## Computed mean nearest-neighbour distance, minimum optical phonon frequency and Young's modulus of crystals of space group Pm

For 10 crystals of space group Pm, the mean nearest-neighbour distance, minimum optical phonon frequency and Young's modulus given here were computed with PET-OMat-S, using UPET.

| crystal | mean nearest-neighbour distance (Å) | min. optical phonon at Γ (cm⁻¹) | Young's modulus (GPa) |
|---|---|---|---|
| In8Sb5As3 | 2.753 | 31.6 | 53 |
| In5Cu3 | 2.686 | 31.5 | 25 |
| Ti2V2PdSi3 | 2.473 | 99.6 | 154 |
| Pd8Si7Ge | 2.462 | 65.4 | 135 |
| HfNi3Si3Ge | 2.395 | 68.6 | 131 |
| Co10NiPt5 | 2.502 | 74.1 | 207 |
| VPt7Si5Ge3 | 2.470 | 38.7 | 147 |
| NiAg5Sn2 | 2.830 | 49.2 | 38 |
| Mn3ZnSe3S | 2.471 | 46.1 | 44 |
| Co2Ag3PdSn2 | 2.682 | 60.5 | 69 |

Sorting the table by Young's modulus shows the minimum optical phonon frequency changing in the same direction in most cases, if not in all. Not every pair follows it, however. For VPt7Si5Ge3 the Young's modulus is 147 GPa and for Co2Ag3PdSn2 it is 69 GPa, so VPt7Si5Ge3 has the higher Young's modulus, but its minimum optical phonon frequency of 38.7 cm⁻¹ is lower than the 60.5 cm⁻¹ found for Co2Ag3PdSn2. The highest Young's modulus in the set belongs to Co10NiPt5 (207 GPa), and the lowest belongs to In5Cu3 (25 GPa). Averaged over the 4 crystals that contain silicon, the Young's modulus is 142 GPa, against 73 GPa for the rest.